Calculated density of states near the Fermi level and change in volume per atom of point defects in crystals that contain copper

For 9 point defects in crystals that contain copper, the density of states near the Fermi level and change in volume per atom were calculated with PBEsol. The calculations were run in VASP 6.6.1, and the results are collected in the table below.

| crystal | crystal structure | defect | DOS within 0.4 eV of the Fermi level (states/eV per atom) | change in volume (%) |
|---|---|---|---|---|
| LaCu5 | P6/mmm | 25% Hf | 0.599 | -3.3 |
| Cu2AgSn | Pmm2 | 12.5% Zn | 0.274 | -1.7 |
| Ga2Cu | P4/mmm | Ni-doped, cell of 24 atoms | 0.272 | -0.8 |
| MgAl2Cu | Cmcm | Fe-doped, cell of 32 atoms | 0.362 | -0.4 |
| CuAu | P4/mmm | 12.5% Ag | 0.286 | -0.1 |
| CuAu2Sn3 | P-3m1 | 25% Ag | 0.348 | -0.1 |
| Ti3CoCuRu | P4mm | W-doped, cell of 24 atoms | 0.964 | 0.1 |
| CuBiTeO | P4/nmm | 12.5% N | 0.167 | 1.2 |
| CuSe2 | Pnnm | Ag-doped, cell of 24 atoms | 0.450 | 2.2 |

The density of states near the Fermi level and the change in volume per atom appear to vary independently of each other within this set. The change in volume per atom ranges from -3.3 % for LaCu5 with 25% Hf to 2.2 % for Ag-doped CuSe2.